## Crystals of space group P-43m: minimum direct gaps

Here are minimum direct gaps for 11 crystals of space group P-43m. The calculations used HSE06@PBE and were carried out in GPAW. Before these calculations, all structures had been relaxed with PBEsol. The mean atomic mass is not a result of the calculations. It follows from the formula.

```
crystal     mean atomic mass (u)  minimum direct gap (eV)
Rb4ZrSe4                    83.2                      3.6
Ga3AlAs4                    67.0                      1.5
Na3CaLuSe4                  66.7                      3.6
Al4SbAs3                    56.8                      1.3
Na3LiBr4                    49.4                      5.4
K4SnO4                      37.7                      4.3
Al4AsP3                     34.5                      2.0
YAl3N4                      28.2                      4.4
LiGaF4                      25.4                      8.0
LiAlF4                      18.3                      9.6
LiBF4                       15.6                     11.6
```

Crystals with a higher mean atomic mass mostly have a smaller minimum direct gap. Rb4ZrSe4 and Al4SbAs3 are one exception to this. The mean atomic mass of Rb4ZrSe4 is higher (83.2 u against 56.8 u). Its minimum direct gap is larger (3.6 eV against 1.3 eV). In LiBF4 11.6 eV, LiAlF4 9.6 eV, LiGaF4 8.0 eV, one element goes down its group of the periodic table. The minimum direct gap decreases steadily along the series.